This covers 11 crystals of space group R3m that contain selenium. The effective electron mass and formation energy in the table were all obtained from PBEsol calculations in the unnamed code.

| crystal | electron mass (mₑ) | formation energy (eV/atom) |
|---|---|---|
| Zn2Cd5Se6S | 0.066 | −0.5888 |
| Sn4Se3S5 | 0.336 | −0.4042 |
| Zn2Cd3Se2S3 | 0.098 | −0.6406 |
| ZnBe3SeS3 | 0.380 | −0.9092 |
| Al4HgAs4Se | 0.089 | −0.3985 |
| Zn5Te2Se2S | 0.091 | −0.5485 |
| ZnCdTeSe | 0.067 | −0.4951 |
| Sn4SeS7 | 0.387 | −0.4302 |
| Tl3SbSe3 | 0.272 | −0.2986 |
| ScZnAsSe | 0.176 | −0.7241 |
| Mg2Zn2Te3Se | 0.113 | −0.6262 |

As far as this table goes, the formation energy doesn't follow the effective electron mass in any consistent way. Compare ZnBe3SeS3 (effective electron mass 0.380 mₑ, formation energy −0.9092 eV/atom) with Sn4SeS7 (effective electron mass 0.387 mₑ, formation energy −0.4302 eV/atom): close in the first, clearly apart in the second.